## Crystals with the cubic perovskite structure that contain oxygen: Debye temperature and refractive index

For 13 crystals with the cubic perovskite structure that contain oxygen, the Debye temperature and refractive index were calculated with VASP 6.6.1 at the PBEsol level and are given in the table.

```
crystal  elastic Debye temperature (K)  long-wavelength refractive index
HfSnO3                           449.0                              2.75
ScGaO3                           652.8                              2.67
BaTiO3                           616.5                              2.61
ScAlO3                           896.3                              2.56
MgTiO3                           750.7                              2.53
SrTiO3                           691.5                              2.52
LuGaO3                           510.7                              2.24
BaSnO3                           500.6                              2.24
CaZrO3                           622.2                              2.16
SrZrO3                           576.4                              2.15
SrHfO3                           512.7                              2.11
SrSnO3                           538.7                              2.07
CaSnO3                           572.5                              2.05
```

- HfSnO3 has the highest refractive index (2.75) and CaSnO3 the lowest (2.05).
- No clear relation between the refractive index and the Debye temperature can be seen in this table.
- For the 3 crystals that contain titanium, the mean refractive index is 2.55. The rest have a mean of 2.30.
- The refractive index increases steadily along CaSnO3 2.05, SrSnO3 2.07, BaSnO3 2.24, in which a single element is replaced by the heavier members of its group.